**A table of effective electron mass and basal-plane lattice thermal conductivity at 300 K for crystals of space group P3m1**

The following table gives 6 crystals of space group P3m1 together with their effective electron mass and basal-plane lattice thermal conductivity at 300 K, as obtained from PBEsol calculations run in VASP.

\begin{tabular}{lrr}
\hline
crystal & electron mass (mₑ) & basal-plane lattice thermal conductivity at 300 K (W/(m K)) \\
\hline
Ga3AlAs4 & 0.05 & 31 \\
Al5GaSb6 & 0.08 & 33 \\
Zn2CdS3 & 0.15 & 11 \\
Ga3AlN4 & 0.20 & 174 \\
Al5GaN6 & 0.29 & 164 \\
AlBPN & 0.42 & 231 \\
\hline
\end{tabular}

If you sort the table by effective electron mass, you will find that a larger effective electron mass generally means a higher basal-plane lattice thermal conductivity at 300 K. One exception is worth pointing out: Zn2CdS3 has a larger effective electron mass than Ga3AlAs4 (0.15 mₑ against 0.05 mₑ), but its basal-plane lattice thermal conductivity at 300 K is lower, 11 W/(m K) compared with 31 W/(m K). Averaged over the 3 crystals that contain nitrogen, the effective electron mass is 0.30 mₑ. For the remaining crystals the average is 0.09 mₑ.